**Band gaps across crystals that contain sulfur**

Computed with rVV10 (Quantum ESPRESSO): band gaps for 16 crystals that contain sulfur. The structures were relaxed with PBEsol beforehand. Only the mean atomic mass is not a calculated value. It follows from the formula.

```json
[
  {"crystal": "LiBePS4", "structure": "I-4", "mean atomic mass (u)": 25.0, "band gap (eV)": 2.66},
  {"crystal": "LaCuS2", "structure": "P2_1/c", "mean atomic mass (u)": 66.6, "band gap (eV)": 1.26},
  {"crystal": "AlGaIn2S6", "structure": "P-6m2", "mean atomic mass (u)": 51.9, "band gap (eV)": 0.33},
  {"crystal": "TiS", "structure": "NiAs type", "mean atomic mass (u)": 40.0, "band gap (eV)": 0.00},
  {"crystal": "Ge4SnTeS4", "structure": "R3m", "mean atomic mass (u)": 66.5, "band gap (eV)": 0.23},
  {"crystal": "Al2CS", "structure": "R3m", "mean atomic mass (u)": 24.5, "band gap (eV)": 0.93},
  {"crystal": "MgS", "structure": "zinc blende", "mean atomic mass (u)": 28.2, "band gap (eV)": 3.34},
  {"crystal": "SnPb4TeS4", "structure": "R3m", "mean atomic mass (u)": 120.3, "band gap (eV)": 0.18},
  {"crystal": "Hg4SnTeS4", "structure": "R3m", "mean atomic mass (u)": 117.7, "band gap (eV)": 0.00},
  {"crystal": "LiZnPS4", "structure": "I-4", "mean atomic mass (u)": 33.1, "band gap (eV)": 2.61},
  {"crystal": "Sb4SeS", "structure": "Pc", "mean atomic mass (u)": 99.7, "band gap (eV)": 0.00},
  {"crystal": "Cd3HgTe3S", "structure": "P3m1", "mean atomic mass (u)": 119.1, "band gap (eV)": 0.00},
  {"crystal": "Cd4SnTeS4", "structure": "R3m", "mean atomic mass (u)": 82.4, "band gap (eV)": 0.00},
  {"crystal": "BiTeS", "structure": "C2/m", "mean atomic mass (u)": 122.9, "band gap (eV)": 0.00},
  {"crystal": "LiCdPS4", "structure": "I-4", "mean atomic mass (u)": 39.8, "band gap (eV)": 2.75},
  {"crystal": "MgS", "structure": "wurtzite", "mean atomic mass (u)": 28.2, "band gap (eV)": 3.32}
]
```

The 3 crystals that contain phosphorus have a mean band gap of 2.67 eV, the others 0.74 eV. Where the band gap is larger, the mean atomic mass is mostly lower. LiCdPS4 breaks the pattern relative to Al2CS, with a larger band gap (2.75 eV vs 0.93 eV) but a higher mean atomic mass (39.8 u vs 24.5 u).